Band gaps for a set of crystals that contain gallium

The 20 crystals that contain gallium in the table are listed with their band gaps. These were obtained from calculations with HSE06 in VASP 6.6.1. The structures used here are those relaxed with PBE. The mean atomic mass comes from the formula alone, not from the calculations.

```
crystal	band gap (eV)	mean atomic mass (u)
ScGaF6 (R-3)	8.779	28.58
LaAl2GaO6 (R3)	5.432	35.86
LaGaB2O6 (R3)	5.360	32.62
Al2GaInO6 (R3)	4.689	33.45
Sc3Ga3WO12 (R3)	4.626	37.89
GaAlN2 (P-4m2)	3.945	31.18
LaGaBi2O6 (R3)	3.587	72.26
ScAl2Ga2N5 (P-1)	3.444	30.84
La2AlGaSe6 (R3)	2.820	84.84
ScGaInN3 (P-3m1)	2.088	45.25
Al2GaAs3 (P3m1)	1.805	58.08
Al2Ga3As3P2 (R3m)	1.792	54.98
ScAlGa2As4 (Pm)	1.410	63.88
Al3Ga2Sb2As2P (Cm)	1.093	64.47
CaGaSiH (P3m1)	0.788	34.72
GaIn3As2P2 (P-4m2)	0.749	78.25
GaIn5N6 (P3m1)	0.733	60.66
Ga3InAsN3 (P3m1)	0.000	55.12
GaIn3Sb2As2 (P-4m2)	0.000	100.94
GaIn2SbP2 (P3m1)	0.000	80.51
```

For the 5 crystals that contain oxygen, the band gap averages 4.739 eV, compared with 1.963 eV for all others. Crystals with a higher mean atomic mass mostly have a smaller band gap. Compare LaGaBi2O6 with CaGaSiH: the mean atomic mass is 72.26 u and 34.72 u, so LaGaBi2O6 has the higher mean atomic mass. The band gap of LaGaBi2O6 (3.587 eV) is nevertheless larger than that of CaGaSiH (0.788 eV).